The bulk moduli of crystals that contain gold

Calculations with r2SCAN in the unnamed code gave the bulk moduli of 9 crystals that contain gold. The table below shows the results. The column for mean atomic mass is taken from the formula of each crystal. It is not a calculated result.

```
crystal  structure  mean atomic mass (u)  bulk modulus (GPa)
Au2Pb        Fd-3m                   200                  97
Au5Sn          R32                   184                 130
ZrAu2       I4/mmm                   162                 157
AuAg          R-3m                   152                 129
AuZn     CsCl type                   131                 135
Nb3Au        Pm-3n                   119                 193
MgAu         Pm-3m                   111                  92
AuAl2     fluorite                    84                 125
Be5Au        F-43m                    40                 145
```

Among these crystals, the bulk modulus is highest for Nb3Au and lowest for MgAu. The values are 193 GPa and 92 GPa. The bulk modulus does not follow the mean atomic mass in any clear way here.